Results for crystals of space group Cm: Young's modulus, longitudinal speed of sound and transverse speed of sound

The table covers 12 crystals of space group Cm. Their Young's modulus, longitudinal speed of sound and transverse speed of sound were obtained from calculations with PET-OMat-S in UPET 0.3.1.

```
crystal         Young's modulus (GPa)  longitudinal speed of sound (km/s)  transverse speed of sound (km/s)
Li4Al2Ga4GeSn                   49.16                                4.13                              2.15
Sr2Mg3CdBi2Sb2                  50.49                                3.41                              1.94
Si7Sn3C2                        65.51                                4.90                              2.39
Al2Ga2SbAs3                     89.97                                4.89                              2.85
AlGaInP3                       102.78                                5.81                              3.30
Be6TeSe5                       121.76                                5.59                              3.39
LuScC3N6                       132.88                                6.37                              3.41
Ta2MnFeO8                      157.47                                6.14                              3.06
YSc4B2N7                       164.08                                7.30                              4.12
NiPt3Si4                       173.34                                4.88                              2.46
Si8Ge3C5                       209.28                                8.03                              4.76
Nb3CrC2N2                      405.88                                8.26                              4.64
```

The transverse speed of sound follows the Young's modulus in most cases: a higher Young's modulus, a higher transverse speed of sound. NiPt3Si4 and Be6TeSe5 do not follow this: NiPt3Si4 has the higher Young's modulus (173.34 GPa against 121.76 GPa), but its transverse speed of sound is lower (2.46 km/s against 3.39 km/s).